**Calculated Grüneisen parameter and volume per atom for crystals with the Heusler structure**

I ran PBEsol calculations in Quantum ESPRESSO for 6 crystals with the Heusler structure. The table gives their Grüneisen parameter and volume per atom.

| crystal | Grüneisen parameter at 300 K | volume per atom (Å³) |
|---|---|---|
| BeAlNi2 | 1.731 | 10.33 |
| LiIn2Ru | 1.860 | 16.53 |
| ScGaCu2 | 2.078 | 14.10 |
| TiNbRu2 | 2.086 | 14.80 |
| TiAlAu2 | 2.599 | 16.17 |
| YPd2Pb | 3.172 | 19.47 |

Crystals with a larger Grüneisen parameter mostly have a larger volume per atom as well. It is a tendency, not a strict rule. TiNbRu2 is one case that doesn't fit. Its Grüneisen parameter of 2.086 is larger than the 1.860 of LiIn2Ru. Its volume per atom of 14.80 Å³ is smaller than the 16.53 Å³ of LiIn2Ru. YPd2Pb has the largest volume per atom in the table, at 19.47 Å³. BeAlNi2 has the smallest, at 10.33 Å³.